This table contains calculated values of mean nearest-neighbour distance and shear modulus for 8 crystals that contain nickel. The calculations used EAM and were carried out in LAMMPS.

```
crystal	mean nearest-neighbour distance (Å)	shear modulus (GPa)
Co2Ni2Pt (R3m)	2.501	60.90
Fe2Co2Ni3Pt (P4mm)	2.504	57.51
NiCu (P4/mmm)	2.515	74.54
Co5Ni2Pt3 (P3m1)	2.519	58.25
Fe6CoNi2Pd2Pt (Cm)	2.539	46.84
CoNi2Pt3 (P4/mmm)	2.595	59.73
Fe2Ni2Pd3Pt (Amm2)	2.603	52.19
Al3NiAg (R3m)	2.737	33.79
```

A higher shear modulus is mostly accompanied by a smaller mean nearest-neighbour distance. Compare CoNi2Pt3 (shear modulus 59.73 GPa, mean nearest-neighbour distance 2.595 Å) with Fe2Co2Ni3Pt (shear modulus 57.51 GPa, mean nearest-neighbour distance 2.504 Å). Here the crystal with the higher shear modulus has the larger mean nearest-neighbour distance. The largest value of mean nearest-neighbour distance is found for Al3NiAg, the smallest for Co2Ni2Pt. The two values are 2.737 Å and 2.501 Å.